Below, linear thermal expansion coefficient at 300 K, lattice parameter a and Grüneisen parameter for 10 crystals of space group P4/mmm that contain cobalt. All of it was calculated in UPET at the PET-OMAD-S level.

| crystal | linear thermal expansion at 300 K (×10⁻⁶/K) | a (Å) | Grüneisen parameter at 300 K |
|---|---|---|---|
| Al3Co | 17.0 | 2.7331 | 2.02 |
| AlCoCu2 | 11.9 | 3.4947 | 1.79 |
| CoRuSi2 | 11.7 | 2.8773 | 2.61 |
| Ga2CoRu | 11.4 | 2.9333 | 2.10 |
| CoNiSi4 | 9.0 | 3.7721 | 1.70 |
| Al2CoRu | 8.8 | 2.9125 | 1.72 |
| TaCo2Ir | 6.0 | 3.7294 | 1.65 |
| TaCo2Rh | 5.5 | 3.7061 | 1.30 |
| TaCo2Ru | 5.3 | 3.6912 | 1.30 |
| NbCo2Rh | 3.9 | 3.7077 | 0.85 |

As the lattice parameter a goes up, the Grüneisen parameter mostly goes down. CoNiSi4 breaks this: its lattice parameter a is larger than that of TaCo2Rh, 3.7721 Å against 3.7061 Å, yet its Grüneisen parameter is larger, 1.70 against 1.30.